Worked example: mean nearest-neighbour distance, minimum optical phonon frequency and maximum zone-centre phonon frequency without LO shift of crystals of two elements

For this exercise we take 20 crystals of two elements and tabulate their mean nearest-neighbour distance, minimum optical phonon frequency and maximum zone-centre phonon frequency without LO shift, values that were calculated with PET-MAD-S 1.6 using UPET.

```
crystal    structure  mean nearest-neighbour distance (Å)  min. optical phonon at Γ (cm⁻¹)  max. phonon at Γ, no LO shift (cm⁻¹)
InAg7          Fm-3m                                2.940                            65.39                                 159.7
Al3Hg          P-6m2                                2.848                            24.11                                 311.7
InPt7          Fm-3m                                2.812                            73.16                                 194.1
Hg2Pt         P4/mmm                                2.800                            51.65                                 162.2
Nb3Mo4          C2/m                                2.753                            91.12                                 211.0
NbW3            Cmmm                                2.742                            87.03                                 201.1
TaAs2         I4/mmm                                2.737                           143.64                                 216.1
NbMo3           Cmmm                                2.727                            97.27                                 222.8
BaSi2      CdI2 type                                2.726                           136.14                                 415.2
TiW           P2_1/m                                2.702                           128.61                                 250.5
ZnTe          P6_3mc                                2.643                            34.40                                 196.2
Ru2W     cubic Laves                                2.641                          -130.17                                 329.8
Si3Sb4         I-43d                                2.622                            49.36                                 348.6
Al5Pd         I4/mcm                                2.596                           121.84                                 433.8
Ge5Pb3          P3m1                                2.593                            18.13                                 260.3
AlRu3           Immm                                2.520                            20.61                                 389.2
TaBe2    cubic Laves                                2.428                           151.76                                 615.6
Si3As4         P-43m                                2.404                            97.82                                 434.0
Si2Ge          P-3m1                                2.366                            76.06                                 490.2
GaN         wurtzite                                1.945                           142.10                                 681.8
```

The mean nearest-neighbour distance is largest for InAg7, at 2.940 Å, and smallest for GaN, at 1.945 Å. As a rule, though not without exceptions, a higher maximum zone-centre phonon frequency without LO shift goes together with a smaller mean nearest-neighbour distance in this table. A case that runs against it is Al3Hg, whose maximum zone-centre phonon frequency without LO shift of 311.7 cm⁻¹ exceeds the 196.2 cm⁻¹ of ZnTe, while its mean nearest-neighbour distance of 2.848 Å is larger than the value for ZnTe, 2.643 Å. In the table of phonon frequencies, a negative entry should not be read as a frequency below zero. It is the usual way of writing an imaginary frequency, and an imaginary frequency tells us that the structure is not stable in this form.